This screening covers 13 point defects in crystals that contain aluminium. For each crystal, the defect formation energy, maximum gap near the Fermi level, maximum shift of a host atom and outward shift of the neighbours were computed at the PBEsol level using VASP.

```
crystal     crystal structure                                                                   defect  defect formation energy (eV)  max. gap near the Fermi level (eV)  max. shift of a host atom (Å)  mean outward shift of neighbours (Å)
Al2Ga2AsP3                 Pm                        Al-on-Ga antisite (site 4 of 4), cell of 32 atoms                         −0.27                               1.178                           0.01                                 0.003
Zn2AlGa3O8               R-3m                                      Ga-on-Zn antisite, cell of 28 atoms                          1.10                               2.471                           0.05                                −0.040
AlTlSeS                   R3m                                              S vacancy, cell of 27 atoms                          2.36                               0.250                           0.33                                 0.320
Sc2AlInN4                P2/m                        Al-on-Sc antisite (site 2 of 2), cell of 32 atoms                          1.50                               1.499                           0.09                                −0.081
AlGaInN3                 P3m1                      N vacancy (next to 3 Al and 1 Ga), cell of 35 atoms                          4.59                               0.799                           0.18                                 0.060
ScAl3N4                 Pm-3m                                      Al-on-Sc antisite, cell of 32 atoms                         −0.10                               2.360                           0.08                                −0.078
AlGa2As2P               I-4m2                                      Al-on-Ga antisite, cell of 30 atoms                         −0.29                               1.355                           0.01                                 0.004
AlInCdO4                   Cm  In vacancy, −1.6% biaxial strain in the (11-20) plane, cell of 27 atoms                          8.52                               1.254                           0.27                                 0.176
Al4As3P                   R3m                         P-on-As antisite (site 1 of 3), cell of 32 atoms                         −0.26                               1.244                           0.07                                −0.055
Al2AsP                    R3m                P-on-Al antisite (next to 3 As and 1 P), cell of 28 atoms                          2.68                               1.047                           0.10                                 0.043
Al2GaAs2P                P3m1               Ga-on-Al antisite (next to 1 As and 3 P), cell of 24 atoms                          0.34                               1.165                           0.01                                −0.001
Al2O3                     R3m                                O vacancy (site 2 of 3), cell of 34 atoms                          6.71                               3.088                           0.67                                −0.103
AlHO2                  Pmn2_1                                O vacancy (site 2 of 2), cell of 31 atoms                          4.90                               6.227                           1.18                                −1.176
```

The defect formation energy of the In vacancy in AlInCdO4 is the highest in this set, at 8.52 eV. At the other end, the Al-on-Ga antisite in AlGa2As2P has a defect formation energy of −0.29 eV. There is a tendency for defect formation energy and maximum shift of a host atom to move in the same direction. Crystals with a higher defect formation energy mostly show a larger maximum shift of a host atom.

An example against the trend is the Ga-on-Zn antisite in Zn2AlGa3O8. Its defect formation energy of 1.10 eV exceeds the −0.10 eV of the Al-on-Sc antisite in ScAl3N4. Its maximum shift of a host atom of 0.05 Å is nonetheless smaller than that of the Al-on-Sc antisite in ScAl3N4, which is 0.08 Å. Of the crystals listed, 4 contain oxygen. These have a mean defect formation energy of 5.31 eV, compared with 1.17 eV for the remainder. All defects are neutral. Their energies refer to atoms exchanged with the pure elements.